# Calculated electron affinity, surface energy, ionisation energy and band gap for films with (010) faces

Here 9 films with (010) faces appear with their electron affinity, surface energy, ionisation energy and band gap, each computed with r2SCAN using GPAW.

<table>
<tr><th>crystal</th><th>crystal structure</th><th>film</th><th>electron affinity (eV)</th><th>surface energy (J/m²)</th><th>ionisation energy (eV)</th><th>band gap (eV)</th></tr>
<tr><td>Tl3AsSe2S(010)</td><td>Cm</td><td>14.4 Å</td><td>3.5</td><td>0.237</td><td>4.795</td><td>1.32</td></tr>
<tr><td>Cd3Te2Se(010)</td><td>Imm2</td><td>13.5 Å</td><td>4.1</td><td>0.267</td><td>5.626</td><td>1.50</td></tr>
<tr><td>Al2In2BP5(010)</td><td>Cm</td><td>3.8 Å</td><td>3.7</td><td>0.593</td><td>5.861</td><td>2.11</td></tr>
<tr><td>Al4GaAs5(010)</td><td>Cm</td><td>4.0 Å</td><td>3.6</td><td>0.663</td><td>5.863</td><td>2.24</td></tr>
<tr><td>AlGaInAs3(010)</td><td>Imm2</td><td>6.2 Å</td><td>4.7</td><td>0.751</td><td>5.249</td><td>0.54</td></tr>
<tr><td>TaVO5(010)</td><td>P2_1/m</td><td>9.3 Å</td><td>5.2</td><td>0.800</td><td>6.658</td><td>1.45</td></tr>
<tr><td>TiO2(010)</td><td>Pbcn</td><td>8.4 Å</td><td>4.5</td><td>1.110</td><td>7.471</td><td>3.02</td></tr>
<tr><td>ZrHfO4(010)</td><td>Pc</td><td>10.1 Å</td><td>3.4</td><td>2.012</td><td>7.341</td><td>3.93</td></tr>
<tr><td>AlBN2(010)</td><td>Cm</td><td>4.0 Å</td><td>3.4</td><td>2.782</td><td>4.934</td><td>1.49</td></tr>
</table>

Crystals with a larger band gap mostly have a higher ionisation energy as well. Cd3Te2Se(010) and TaVO5(010) go against this tendency: Cd3Te2Se(010) has the larger band gap (1.50 eV against 1.45 eV), yet its ionisation energy is lower (5.626 eV against 6.658 eV). The mean ionisation energy is 7.157 eV for the 3 crystals that contain oxygen and 5.388 eV for all others.